Computed maximum atomic spin moment and band gap on the k-point mesh of selected crystals that contain fluorine

For 13 crystals that contain fluorine, the maximum atomic spin moment and band gap on the k-point mesh were calculated in VASP 6.6.1 with r2SCAN. The results are tabulated here. The structures used here were first relaxed with PBE+U. A gap below 0.1 eV counts as zero. Unlike the other columns, the mean atomic mass follows directly from the formula.

```
crystal              max. spin moment of an atom (μB)  gap on the k-point mesh (eV)  mean atomic mass (u)
VTl3F8 (Cmcm)                                     0.0                           0.8                    68
Tl2FeCoF7 (Imma)                                  4.2                           0.7                    60
Cs2RbFeF6 (Fm-3m)                                 4.3                           2.8                    52
InCoF4 (P2_1/c)                                   2.8                           0.2                    42
CsCrCuF6 (C2/c)                                   2.9                           1.1                    40
Rb2ZrNi3F12 (R-3m)                                1.8                           2.7                    37
ZrMnCu2F8 (I-4)                                   4.7                           0.9                    35
Rb2LiNiF6 (Fm-3m)                                 2.1                           0.0                    35
V2AgF8 (P2_1/c)                                   1.6                           0.0                    33
KZr2FeF11 (C2/m)                                  3.7                           1.3                    32
RbKMn2F8 (C2/m)                                   3.8                           0.7                    32
Na3ZnFe2F9 (P4/mmm)                               3.7                           0.0                    28
Li4Ni3O3F4 (I4/mmm)                               1.6                           2.3                    23
```

Sorting by the band gap on the k-point mesh gives no recognizable order in the maximum atomic spin moment.